Each row of the table is one of 8 films that contain arsenic. The columns give the band gap and mean nearest-neighbour distance. These are results of PBEsol calculations in VASP.

```
crystal	crystal structure	film	band gap (eV)	mean nearest-neighbour distance (Å)
Ga3As2P(11-20)	P3m1	7.9 Å	0.97	2.384
Ga2In3AsP4(010)	Imm2	8.1 Å	0.93	2.437
Al2InAsP2(11-20)	P3m1	6.0 Å	0.43	2.400
Ti2AlPt2As(100)	Pmn2_1	5.8 Å	0.00	2.518
KMnFeAs2(110)	Cmme	7.3 Å	0.00	2.499
VMnAs(100)	P4/nmm	8.9 Å	0.00	2.421
Ti2Rh2SbAs(110)	–	8 Å, Sb at the surface	0.00	2.488
CaPd2GeAs(100)	–	9 Å, Ge at the surface	0.00	2.586
```

Compare the mean nearest-neighbour distance with the band gap. Where the mean nearest-neighbour distance is larger, the band gap tends to be smaller. The tendency does not hold for Ga2In3AsP4(010) and Al2InAsP2(11-20). The mean nearest-neighbour distance of Ga2In3AsP4(010) is 2.437 Å, that of Al2InAsP2(11-20) is 2.400 Å. The band gap of Ga2In3AsP4(010) is 0.93 eV, that of Al2InAsP2(11-20) is 0.43 eV, so it is larger for Ga2In3AsP4(010). The largest mean nearest-neighbour distance in the table belongs to CaPd2GeAs(100), at 2.586 Å. The smallest belongs to Ga3As2P(11-20), at 2.384 Å.